Calculated values of change in volume per atom and distance to the site's neighbours: point defects in crystals that contain sodium

This entry collects change in volume per atom and distance to the site's neighbours for 13 point defects in crystals that contain sodium. The values come from r2SCAN calculations carried out in the unnamed plane-wave code.

```
crystal     crystal structure                      defect  change in volume (%)  mean distance to neighbours (Å)
K2Na3Br5               I4/mmm  Rb-doped, cell of 50 atoms                  0.86                             3.28
NaLuS2                   R-3m   K-doped, cell of 28 atoms                  2.52                             2.99
NaCdSb                   Pnma  In-doped, cell of 24 atoms                  0.71                             2.94
KNaMg2F6               P4/mmm  Cs-doped, cell of 40 atoms                  2.30                             2.91
NaHO                   P2_1/m                    12.5% Ba                 42.68                             2.90
NaZnAs                 P4/nmm  Pb-doped, cell of 24 atoms                  6.92                             2.84
NaCrSe2                  R-3m                      25% Mg                  1.71                             2.67
NaMgBO3                  C2/c  Li-doped, cell of 36 atoms                 −0.87                             2.40
Na2TiCuS4               P-6m2                      25% Cl                  2.06                             2.37
NaPt3B                 P6/mmm                      25% Se                  6.48                             2.36
Na2Cu2TeO6               C2/m   P-doped, cell of 44 atoms                  3.78                             2.23
NaLiTaNbO6                 R3  Co-doped, cell of 40 atoms                  0.14                             2.20
NaTiO2                    R3m  Zr-doped, cell of 28 atoms                  3.09                             2.11
```

Within this set, the change in volume per atom and the distance to the site's neighbours vary largely independently of each other. Averaged over the 5 crystals that contain oxygen, the distance to the site's neighbours is 2.37 Å, compared with 2.79 Å for the others. In terms of distance to the site's neighbours, Rb-doped K2Na3Br5 comes top with 3.28 Å and Zr-doped NaTiO2 bottom with 2.11 Å.